**Calculated band gap, surface energy and electron affinity for films that contain oxygen**

For each of 18 films that contain oxygen, the following table gives the band gap, surface energy and electron affinity as calculated with PBEsol in VASP 6.6.1.

```
crystal          crystal structure    film  band gap (eV)  surface energy (J/m²)  electron affinity (eV)
PbO2(100)                   rutile  12.5 Å           0.28                   0.83                   7.398
K2Zn6O7(100)              P4_2/mnm  10.8 Å           1.12                   0.67                   3.983
SnO2(101)                   rutile   5.3 Å           0.95                   1.46                   6.440
ZnO(110)               zinc blende   6.4 Å           1.33                   1.03                   4.696
Sc2SeSO(11-20)              P6_3mc   5.3 Å           1.51                   0.90                   3.598
ZrTiO4(100)                   Pmma   9.7 Å           2.22                   0.85                   4.240
SnSiO4(100)                 Pmn2_1   7.4 Å           0.57                   1.64                   5.912
LaAgSO(100)                 P4/nmm   8.1 Å           1.23                   0.93                   2.822
TaNO(110)                     C2/m   3.7 Å           2.30                   0.89                   4.106
NaNO2(010)                    Imm2  10.8 Å           1.97                   0.35                   4.303
Sc2O3(100)                    C2/m  22.6 Å           3.74                   1.04                   2.804
SnSO(001)                    P2_13  11.5 Å           1.01                   0.73                   5.245
Hf2N2O(100)                   C2/m   4.4 Å           1.59                   2.03                   3.251
NaScSi2O6(001)                C2/c  10.3 Å           2.40                   1.31                   3.279
MgAlGaO4(11-20)                R3m   4.7 Å           2.80                   0.95                   3.701
Al2Ga2GeO8(001)               C2/m  15.2 Å           1.45                   1.55                   5.312
CaCdS2O8(010)                 Amm2   3.5 Å           3.20                   0.35                   4.116
In2O3(100)                    C2/m   5.8 Å           0.79                   0.84                   5.596
```

The smallest band gap is found for PbO2(100) (0.28 eV), the largest band gap for Sc2O3(100) (3.74 eV). Crystals with a larger electron affinity tend to have a smaller band gap. Compared with LaAgSO(100), CaCdS2O8(010) has a larger electron affinity (4.116 eV vs. 2.822 eV) and still a larger band gap (3.20 eV vs. 1.23 eV), contrary to the trend. Splitting the table into the 3 crystals that contain scandium and the rest gives mean values of band gap of 2.55 eV and 1.52 eV, respectively.